For 12 crystals of space group P-6m2, the table gives the maximum atomic spin moment and formation energy, all calculated in GPAW at the PBE level.

| crystal | max. spin moment of an atom (μB) | formation energy (eV/atom) |
|---|---|---|
| VWSb2 | 0.423 | 0.3465 |
| Ni3Pt | 0.793 | 0.0619 |
| AlInCo2Cu2 | 1.061 | 0.0271 |
| Co3Rh | 1.841 | 0.0514 |
| Mn6GaBi | 1.847 | 0.2368 |
| Co2Rh | 1.927 | 0.0495 |
| CoCuPt2 | 1.960 | -0.0731 |
| MgMn6Ga3As3 | 2.170 | -0.1760 |
| MnMoCS | 2.280 | -0.1473 |
| Al2Ga2Fe7 | 2.320 | -0.0699 |
| Mn2AsP | 2.469 | -0.3273 |
| Mn2PI | 3.479 | -0.0073 |

- The largest maximum atomic spin moment in the table belongs to Mn2PI, at 3.479 μB, and the smallest maximum atomic spin moment belongs to VWSb2, at 0.423 μB.
- In most cases, the crystals with a higher formation energy show a smaller maximum atomic spin moment.
- Mn2PI and MgMn6Ga3As3 go against the trend. With -0.0073 eV/atom against -0.1760 eV/atom, Mn2PI has the higher formation energy, yet its maximum atomic spin moment of 3.479 μB is larger than the 2.170 μB of MgMn6Ga3As3.
- On average, the maximum atomic spin moment is 2.449 μB for the 5 crystals that contain manganese and 1.475 μB for the rest.